**Data on crystals of the WC type: density, volume per atom and lattice parameter c**

This table gives density, volume per atom and lattice parameter c for 11 crystals of the WC type. They were computed in VASP at the SCAN level. The column of mean atomic mass is derived from the formula alone and involves no calculation.

```
crystal  density (g/cm³)  volume per atom (Å³)  mean atomic mass (u)  c (Å)
YSc                  3.8                28.935                    67   5.42
NbCu                 8.7                15.010                    78   4.63
TiAl                 3.8                16.535                    37   4.58
CoAg                 9.8                14.200                    83   4.57
RuW                 16.5                14.303                   142   4.40
FeRu                11.3                11.562                    78   3.99
MoAs                 9.0                15.841                    85   3.31
WP                  12.5                14.271                   107   3.18
MoP                  7.4                14.304                    63   3.18
AlP                  2.9                16.468                    29   3.02
MoN                  9.1                10.055                    55   2.84
```

Across the table, the density tends to be lower in crystals whose volume per atom is larger. RuW and MoN go against this tendency. The volume per atom of RuW is larger (14.303 Å³ against 10.055 Å³), yet its density is higher: 16.5 g/cm³ against 9.1 g/cm³.

RuW is denser than MoN even with a larger volume per atom. Density equals mean atomic mass over volume per atom, and the atoms of RuW are heavier on average (142 u against 55 u). That mass difference is the cause. The same holds for MoAs and MoP: although the volume per atom of MoAs is larger, at 15.841 Å³ against 14.304 Å³ for MoP, the density of MoAs is higher, at 9.0 g/cm³ against 7.4 g/cm³. MoAs has the larger volume per atom yet is the denser of the two. Its atoms are heavier on average, 85 u against 63 u for MoP. Since density is mean atomic mass divided by volume per atom, this difference in mass accounts for the higher density. At 28.935 Å³, the volume per atom of YSc is the largest in the table. The smallest is that of MoN, at 10.055 Å³.